Table of surface energy, work function, density of states near the Fermi level and mean nearest-neighbour distance for films with (111) faces

The table covers 10 films with (111) faces. For each one it lists the surface energy, work function, density of states near the Fermi level and mean nearest-neighbour distance, as calculated in GPAW 26.7.0 with PBE.

\begin{tabular}{lrrrrrr}
\hline
crystal & crystal structure & film & surface energy (J/m²) & work function (eV) & DOS within 0.2 eV of the Fermi level (states/eV per atom) & mean nearest-neighbour distance (Å) \\
\hline
Fe(111) & bcc & 9.0 Å & 2.76 & 3.912 & 1.162 & 2.4062 \\
Al(111) & fcc & 9.3 Å & 0.85 & 4.032 & 0.487 & 2.8528 \\
Zr(111) & fcc & 10.3 Å & 1.52 & 4.226 & 1.707 & 3.0809 \\
TiAl2(111) & fluorite & 17.8 Å & 1.24 & 4.442 & 0.861 & 2.6618 \\
NiSi2(111) & fluorite & 12.6 Å & 0.99 & 4.546 & 0.326 & 2.3409 \\
MnNi3(111) & Cu3Au type & 4.1 Å & 1.99 & 4.737 & 1.125 & 2.4564 \\
Ir2P(111) & antifluorite & 19.4 Å & 1.83 & 4.995 & 0.378 & 2.4049 \\
Au(111) & fcc & 14.5 Å & 0.72 & 5.186 & 0.299 & 2.9499 \\
VPt3(111) & Cu3Au type & 9.0 Å & 1.70 & 5.219 & 1.211 & 2.6399 \\
Pd(111) & fcc & 13.4 Å & 1.40 & 5.249 & 2.321 & 2.7824 \\
\hline
\end{tabular}

If we sort the table by work function, Pd(111) comes out on top with 5.249 eV and Fe(111) at the bottom with 3.912 eV. If you look for a link between surface energy and work function in these data, you will not find a clear one.